The density and formation energy of 11 crystals that contain nickel were obtained from optB88-vdW calculations run in SIESTA 5.4.2, and the results are tabulated here. The mean atomic mass was taken from the formula and was not calculated.

| crystal | structure | density (g/cm³) | formation energy (eV/atom) | mean atomic mass (u) |
|---|---|---|---|---|
| NiBi | NiAs type | 11.142 | 0.191 | 133.84 |
| NiMo | CsCl type | 9.572 | 0.263 | 77.32 |
| Ni3Pd2PtSi3 | Pm | 9.222 | -0.494 | 74.25 |
| Ni3Cu3Sn2 | Pmm2 | 9.187 | 0.004 | 75.52 |
| NiSn | CsCl type | 9.013 | 0.197 | 88.70 |
| CoNiCu | Imm2 | 8.985 | 0.091 | 60.39 |
| Ni3IrSi3Ge | Pm | 8.059 | -0.398 | 65.65 |
| NiPdSi2 | Pmmn | 6.804 | -0.318 | 55.32 |
| Al2CoNi | Cm | 5.843 | -0.519 | 42.90 |
| NiPdRuSi6 | Imm2 | 5.245 | -0.196 | 48.30 |
| Rb2ZnNiCl6 | P-3m1 | 3.404 | -1.718 | 50.77 |

The highest formation energy in the table, 0.263 eV/atom, was found for NiMo. The lowest, -1.718 eV/atom, was found for Rb2ZnNiCl6. Crystals with a higher formation energy mostly had a higher mean atomic mass as well. NiPdRuSi6 and Ni3Pd2PtSi3 went against this. With a formation energy of -0.196 eV/atom, NiPdRuSi6 exceeded Ni3Pd2PtSi3, at -0.494 eV/atom, yet the mean atomic mass of NiPdRuSi6 was 48.30 u and thus lower than the 74.25 u of Ni3Pd2PtSi3.